**Crystals that contain magnesium: Debye temperature and bulk modulus**

This table contains calculated values of the Debye temperature and bulk modulus for 13 crystals that contain magnesium. The calculations were made with r2SCAN in the unnamed code. Unlike the other values, the mean atomic mass is obtained from the formula alone.

<table>
<tr><th>crystal</th><th>structure</th><th>mean atomic mass (u)</th><th>elastic Debye temperature (K)</th><th>bulk modulus (GPa)</th></tr>
<tr><td>MgZnHgTe3</td><td>P3m1</td><td>112.18</td><td>174.2</td><td>41.58</td></tr>
<tr><td>MgCdSe2</td><td>P-4m2</td><td>73.66</td><td>212.6</td><td>50.39</td></tr>
<tr><td>MgTa2O6</td><td>Amm2</td><td>53.58</td><td>243.2</td><td>62.71</td></tr>
<tr><td>Mg6TeSe5</td><td>P3m1</td><td>55.69</td><td>245.0</td><td>46.83</td></tr>
<tr><td>MgZr2As3Cl</td><td>P4/mmm</td><td>66.71</td><td>368.1</td><td>86.02</td></tr>
<tr><td>Mg7Zn</td><td>P-6m2</td><td>29.44</td><td>381.0</td><td>42.40</td></tr>
<tr><td>Mg2ZnCdO4</td><td>P3m1</td><td>36.30</td><td>401.4</td><td>122.70</td></tr>
<tr><td>MgIn4CdO8</td><td>F-43m</td><td>51.71</td><td>410.8</td><td>147.05</td></tr>
<tr><td>MgZnO2</td><td>P3m1</td><td>30.42</td><td>483.7</td><td>136.63</td></tr>
<tr><td>NaMgF3</td><td>Cmcm</td><td>20.86</td><td>520.1</td><td>71.66</td></tr>
<tr><td>MgZnGe4O10</td><td>Amm2</td><td>33.76</td><td>577.4</td><td>193.29</td></tr>
<tr><td>Mg2TaO3</td><td>P-3m1</td><td>46.26</td><td>613.5</td><td>209.96</td></tr>
<tr><td>MgCo2O4</td><td>spinel</td><td>29.45</td><td>634.1</td><td>215.51</td></tr>
</table>

The bulk modulus ranges from 41.58 GPa for MgZnHgTe3 to 215.51 GPa for MgCo2O4. A tendency is seen for the bulk modulus to be higher in crystals whose Debye temperature is higher. Mg7Zn does not follow this tendency. Compared with MgTa2O6, it has the higher Debye temperature (381.0 K against 243.2 K), but the lower bulk modulus (42.40 GPa against 62.71 GPa). A further exception is found for NaMgF3 and Mg2ZnCdO4: the Debye temperature of NaMgF3 is higher (520.1 K against 401.4 K), yet its bulk modulus is lower than that of Mg2ZnCdO4 (71.66 GPa against 122.70 GPa).